Below are 8 crystals of two elements with their densities of states near the Fermi level. The values come from PBEsol calculations run in FLEUR MaX-R8.1. The structures come from an earlier relaxation with r2SCAN. The mean atomic mass is given for reference. It is derived from the formula, not computed.

```
crystal           DOS within 0.2 eV of the Fermi level (states/eV per atom)  mean atomic mass (u)
ScN (rock salt)                                                        0.03                 29.48
K2Au3 (Immm)                                                           0.21                133.82
InAg5 (P-62m)                                                          0.28                109.03
RuSn2 (I4/mcm)                                                         0.66                112.83
Mo2B (I4/mcm)                                                          0.71                 67.57
MgZr3 (I4/mmm)                                                         0.83                 74.49
Ti3Ge (Pm-3n)                                                          1.54                 54.06
La2In (P6_3/mmc)                                                       1.59                130.88
```

La2In has the highest density of states near the Fermi level in the table, 1.59 states/eV per atom. The lowest density of states near the Fermi level belongs to ScN, at 0.03 states/eV per atom. Knowing the mean atomic mass of a crystal here says little about its density of states near the Fermi level.